Minimum direct gaps of crystals that contain oxygen

For 6 crystals that contain oxygen, the minimum direct gaps were obtained from rSCAN calculations in GPAW and are collected in the following table. Prior to these calculations, all structures were relaxed at the PBEsol level. The mean atomic mass was obtained from the formula and not from the calculations.

| crystal | structure | mean atomic mass (u) | minimum direct gap (eV) |
|---|---|---|---|
| HfO2 | Pa-3 | 70.16 | 5.0 |
| HfO2 | P4_2/nmc | 70.16 | 5.3 |
| BaSnO3 | Imma | 60.81 | 1.6 |
| ZrHf2O6 | P-3m1 | 60.47 | 4.2 |
| Cu2O | Pn-3m | 47.70 | 0.8 |
| Cd2SiGeO6 | R3 | 42.15 | 2.8 |

A tendency for the mean atomic mass to be higher in crystals whose minimum direct gap is larger can be seen in the table. An exception is found for ZrHf2O6 and BaSnO3. The minimum direct gap of ZrHf2O6 is larger (4.2 eV against 1.6 eV), yet its mean atomic mass is lower (60.47 u against 60.81 u). Averaged over the 3 crystals that contain hafnium, the minimum direct gap is 4.8 eV. For the rest of the table, the average is 1.7 eV. The largest minimum direct gap in the table is found for HfO2 (P4_2/nmc) (5.3 eV), and the smallest for Cu2O (0.8 eV).